The table lists the band gap, longitudinal speed of sound and Debye temperature of 9 crystals of space group R-3m that contain nitrogen, all calculated with PBE in the unnamed plane-wave code. Band gaps calculated with PBE are usually smaller than measured ones.

| crystal | band gap (eV) | longitudinal speed of sound (km/s) | elastic Debye temperature (K) |
|---|---|---|---|
| GaAlN2 | 2.17 | 8.892 | 847 |
| Si2Ge3SnN8 | 1.27 | 8.739 | 810 |
| Sc4GaN5 | 0.40 | 8.682 | 743 |
| Sc2CN | 0.00 | 8.660 | 698 |
| Al3In2N5 | 2.10 | 7.905 | 706 |
| TiTaN2 | 0.00 | 7.009 | 602 |
| Y2CN | 0.00 | 6.600 | 487 |
| Ga3In2N5 | 0.34 | 6.370 | 524 |
| Hf3Ge3N8 | 0.00 | 6.342 | 522 |

With Debye temperatures of 698 K and 706 K, Sc2CN and Al3In2N5 are close in Debye temperature. Their band gaps differ clearly, at 0.00 eV and 2.10 eV. The Debye temperature and the band gap tend to move together. Where the Debye temperature is higher, the band gap is mostly larger too. Sc2CN and Ga3In2N5 go against this tendency. Sc2CN has the higher Debye temperature (698 K against 524 K), yet its band gap, 0.00 eV, is smaller than that of Ga3In2N5, 0.34 eV.